Each of the 8 crystals of two elements in this table comes with its volume per atom, density and Fermi velocity, as calculated with RPBE in Quantum ESPRESSO.

| crystal | volume per atom (Å³) | density (g/cm³) | mean Fermi velocity (×10⁵ m/s) |
|---|---|---|---|
| WGe (WC type) | 16.4 | 13.0 | 4.73 |
| MoN (WC type) | 10.3 | 8.9 | 6.02 |
| WSi (WC type) | 15.2 | 11.6 | 4.83 |
| LuS (zinc blende) | 27.0 | 6.4 | 5.86 |
| ZnPt3 (Cu3Au type) | 15.4 | 17.5 | 4.19 |
| NiSi2 (fluorite) | 13.7 | 4.7 | 6.87 |
| PdSb (NiAs type) | 21.7 | 8.7 | 7.60 |
| IrMo3 (P-6m2) | 15.8 | 12.6 | 3.92 |

Crystals with a higher density tend to have a lower Fermi velocity, though not in every case. Compare WGe with IrMo3. WGe has a higher density, 13.0 g/cm³ against 12.6 g/cm³, and still its Fermi velocity, at 4.73 ×10⁵ m/s, is higher than that of IrMo3, at 3.92 ×10⁵ m/s. No crystal in the table exceeds the Fermi velocity of PdSb, at 7.60 ×10⁵ m/s, and none falls below that of IrMo3, at 3.92 ×10⁵ m/s.